For 8 crystals of space group Cm, the band gap and density given below were computed with SIESTA 5.4.2 at the AM05 level. Values of the mean atomic mass follow from the formula of each crystal and are not calculation results. Calculations at the AM05 level generally yield band gaps that are smaller than the experimental values.

| crystal | band gap (eV) | density (g/cm³) | mean atomic mass (u) |
|---|---|---|---|
| Bi3Sb | 0.000 | 9.10 | 187.2 |
| In2Ag2Sb | 0.000 | 8.59 | 113.4 |
| ZnCdHg3Te4Se | 0.000 | 6.96 | 136.9 |
| AlGa2Sb3 | 0.156 | 5.01 | 88.6 |
| AlGa2As3 | 0.679 | 4.64 | 65.2 |
| AlGa2P3 | 1.480 | 3.48 | 43.2 |
| SiC | 0.000 | 3.17 | 20.0 |
| Al3GaP4 | 1.527 | 2.76 | 34.3 |

In general, the density is lower where the band gap is larger, although the relation is not strict. One departure from the trend concerns AlGa2Sb3 and SiC: the band gap of AlGa2Sb3 is larger (0.156 eV versus 0.000 eV), yet its density (5.01 g/cm³) is higher than that of SiC (3.17 g/cm³).